The volume per atom and density of elemental crystals

This table covers 8 elemental crystals. Their volume per atom and density were obtained from calculations with B86bPBE in ABACUS 3.10.1.

```
crystal        volume per atom (Å³)  density (g/cm³)
Pt (fcc)                       15.8            20.54
W (bcc)                        16.2            18.81
Pd (fcc)                       15.4            11.45
Pb (fcc)                       32.6            10.55
Ge (I4_1/amd)                  19.5             6.17
Ge (diamond)                   24.1             5.00
C (diamond)                     5.7             3.49
Li (bcc)                       20.4             0.57
```

Of all entries, the highest density belongs to Pt (20.54 g/cm³) and the lowest density to Li (0.57 g/cm³). Knowing the density of one of these crystals gives little indication of its volume per atom. In a crystal, density equals mean atomic mass over volume per atom. The quotient in u per Å³ becomes a density in g/cm³ when multiplied by 1.6605.